The table reports effective electron mass, effective hole mass and volume per atom for 6 crystals of four elements. These values were not measured but calculated, with PBEsol in the unnamed code.

| crystal | structure | electron mass (mₑ) | hole mass (mₑ) | volume per atom (Å³) |
|---|---|---|---|---|
| SrTiGa2O6 | P4/mmm | 0.95 | 0.9 | 10.7 |
| MgSiSbAs | P-4 | 0.51 | 0.2 | 26.1 |
| Y2Au2S3O | Pm | 0.47 | 0.8 | 20.8 |
| Si2GeSnO8 | P2/m | 0.30 | 1.3 | 9.3 |
| Al3GaInAs5 | R3m | 0.06 | 0.2 | 23.8 |
| MgCd2Hg3S6 | Cm | 0.05 | 0.1 | 24.6 |

Crystals with a larger effective hole mass tend to have a smaller volume per atom. Counter to the trend, MgSiSbAs shows a volume per atom of 26.1 Å³, which is larger than the 24.6 Å³ found for MgCd2Hg3S6, even though MgSiSbAs has the larger effective hole mass (0.2 mₑ against 0.1 mₑ). A mean effective hole mass of 1.0 mₑ is obtained for the 3 crystals that contain oxygen, and one of 0.2 mₑ for the rest.